Elastic constant C11, volume per atom and elastic constant C44 for a set of crystals of space group R3m that contain sulfur

Listed below are 14 crystals of space group R3m that contain sulfur with their elastic constant C11, volume per atom and elastic constant C44. The values were calculated in SevenNet 0.13.0 at the SevenNet-l3i5 level.

```
crystal      C11 (GPa)  volume per atom (Å³)  C44 (GPa)
Mg5Te4S             57                 32.02       11.4
Cd5Te2Se2S          60                 31.60       11.4
MgHg3Se2S2          67                 27.94       12.4
Hg7SeS6             69                 27.61       11.6
Sn4TeS7             52                 25.74       15.3
CdPbSeS             75                 25.34       20.2
Zr4SeS7             68                 24.37       20.6
CdSnSeS             80                 24.31       21.3
MgPbSeS             85                 24.05       30.4
MgZn3Se2S2          95                 22.65       17.1
Zn2AlInP2S2        102                 22.08       23.5
MgZn4S5            109                 20.79       22.4
Ge4SeS7             82                 20.52       21.5
TiZnCS              98                 17.53       11.4
```

The volume per atom ranged from 17.53 Å³ for TiZnCS to 32.02 Å³ for Mg5Te4S. In most cases, a higher elastic constant C11 went with a smaller volume per atom. Cd5Te2Se2S and Sn4TeS7 went against this. With an elastic constant C11 of 60 GPa, Cd5Te2Se2S exceeded Sn4TeS7, at 52 GPa, yet the volume per atom of Cd5Te2Se2S was 31.60 Å³ and thus larger than the 25.74 Å³ of Sn4TeS7. The 3 crystals that contain tellurium had a mean volume per atom of 29.79 Å³, the others one of 23.38 Å³.